## Computed gap between filled and empty levels and maximum atomic spin moment for point defects in crystals that contain oxygen

For 10 point defects in crystals that contain oxygen, the gap between filled and empty levels and maximum atomic spin moment given below were obtained from LDA+U calculations carried out in VASP 6.6.1. The calculations were performed on structures relaxed beforehand with r2SCAN.

\begin{tabular}{lrrrr}
\hline
crystal & crystal structure & defect & gap between filled and empty levels (eV) & max. spin moment of an atom (μB) \\
\hline
MgZn2O3 & P3m1 & N-doped, cell of 24 atoms & 0.0 & 0.48 \\
MnCO3 & R-3c & Mn vacancy, cell of 39 atoms & 0.0 & 4.61 \\
CaCu2O2 & I4\_1/amd & 25\% Co & 1.2 & 2.02 \\
MnAl2O4 & spinel & Mn vacancy, cell of 27 atoms & 0.0 & 4.33 \\
InCuO2 & R-3m & Zn-doped, cell of 28 atoms & 0.0 & 0.14 \\
Na14Mn2O9 & P-3 & Na vacancy (site 3 of 3), cell of 24 atoms & 0.3 & 4.42 \\
SrTiO3 & cubic perovskite & Mn-doped, cell of 40 atoms & 1.3 & 2.89 \\
Cu2GeO4 & I4\_1/amd & Si-doped, cell of 28 atoms & 0.8 & 0.65 \\
SrBi2O6 & P-31m & Ge-doped, cell of 27 atoms & 0.0 & 0.13 \\
MgO & rock salt & Ni-doped, cell of 54 atoms & 3.5 & 1.69 \\
\hline
\end{tabular}

The maximum atomic spin moment shows no systematic dependence on the gap between filled and empty levels for these crystals.